# Calculated band gap and effective hole mass for crystals that contain tellurium

The following 10 crystals that contain tellurium were calculated with TASK in GPAW, and the table reports their band gap and effective hole mass. The geometries were taken from an earlier relaxation performed with PBE.

| crystal | structure | band gap (eV) | hole mass (mₑ) |
|---|---|---|---|
| ZnHgTeSe | R3m | 0.43 | 0.14 |
| InGe2SbTe5 | Cm | 0.47 | 0.29 |
| Cd5Hg3Te8 | Cm | 0.88 | 0.17 |
| Sc2BiSbTe4Se2 | Pm | 0.95 | 0.39 |
| BiSb3Te4Se2 | Pm | 0.97 | 0.58 |
| Cd6TeSe2S3 | P3m1 | 1.14 | 0.41 |
| ScBiSb2Te4Se2 | Pm | 1.23 | 0.48 |
| ZnPbTeSe | R3m | 1.66 | 0.49 |
| Cd5Pb3Te8 | Cm | 1.86 | 0.82 |
| Be2TeS | P-4m2 | 2.69 | 0.34 |

- Among the crystals listed, Cd5Pb3Te8 has the largest effective hole mass, at 0.82 mₑ, while ZnHgTeSe has the smallest, at 0.14 mₑ.
- There is a general tendency for the band gap to increase along with the effective hole mass, with some departures from it.
- BiSb3Te4Se2 and Be2TeS run counter to this tendency. BiSb3Te4Se2 has the larger effective hole mass of the two, 0.58 mₑ against 0.34 mₑ, but a smaller band gap, 0.97 eV against 2.69 eV.